For 10 crystals that contain barium I computed the density, volume per atom and band gap with LDA in the unnamed code. The table gives the results.

```
crystal   structure  density (g/cm³)  volume per atom (Å³)  band gap (eV)
BaH2       P6_3/mmc             4.98                  15.5           1.66
BaF2       fluorite             5.27                  18.4           6.81
BaSeO          I4mm             5.29                  24.3           0.93
BaTe      rock salt             5.43                  40.5           1.36
BaTe      CsCl type             6.31                  34.9           0.53
BaAg2As2     I4/mmm             7.66                  21.8           0.00
BaRu2As2     I4/mmm             8.05                  20.2           0.00
BaRh2As2     I4/mmm             8.11                  20.2           0.00
BaPtP         P2_13             8.98                  22.4           0.00
BaRe2        P6/mmm            10.81                  26.1           0.00
```

As a tendency, the crystals whose band gap is larger have a lower density. Compared with BaH2, BaF2 has a larger band gap (6.81 eV against 1.66 eV) and still a density that is higher (5.27 g/cm³ against 4.98 g/cm³).